Crystals of three elements and their calculated minimum direct gap and formation energy

Calculations with PBEsol in SIESTA 5.4.2 have given us the minimum direct gap and formation energy of 11 crystals of three elements, which are set out in the table below. The mean atomic mass depends only on the formula, so it is not an outcome of the calculations.

```
crystal	structure	mean atomic mass (u)	minimum direct gap (eV)	formation energy (eV/atom)
Zr3HfO8	Cm	48.3	4.6	-3.61
Na4LiBr5	I4/mmm	49.8	4.2	-1.79
Sc3TaO7	C222_1	38.9	3.5	-3.48
ZrSi5N8	F-43m	24.6	3.4	-1.26
NaTa3O8	Pmmn	57.8	3.1	-2.87
K6ZnS4	P6_3mc	38.9	2.2	-1.23
Zn2SeS	I-42d	60.4	1.8	-0.75
Mg3Te2Se	P-3m1	67.8	1.5	-0.97
ZrInAu	half-Heusler	134.3	0.5	-0.47
Lu2HgS4	spinel	97.0	0.3	-1.61
W3MoO12	Pmm2	52.5	0.2	-2.15
```

Looking across the table, the mean atomic mass and the minimum direct gap mostly move in opposite directions, so that a higher mean atomic mass usually comes with a smaller minimum direct gap. This tendency does not hold everywhere. Zr3HfO8 has a higher mean atomic mass than ZrSi5N8 (48.3 u against 24.6 u), yet its minimum direct gap of 4.6 eV is larger than the 3.4 eV of ZrSi5N8. Another pair that departs from the tendency is Mg3Te2Se and W3MoO12. Although the mean atomic mass of Mg3Te2Se is higher, at 67.8 u compared with 52.5 u, its minimum direct gap is larger, with 1.5 eV against 0.2 eV for W3MoO12.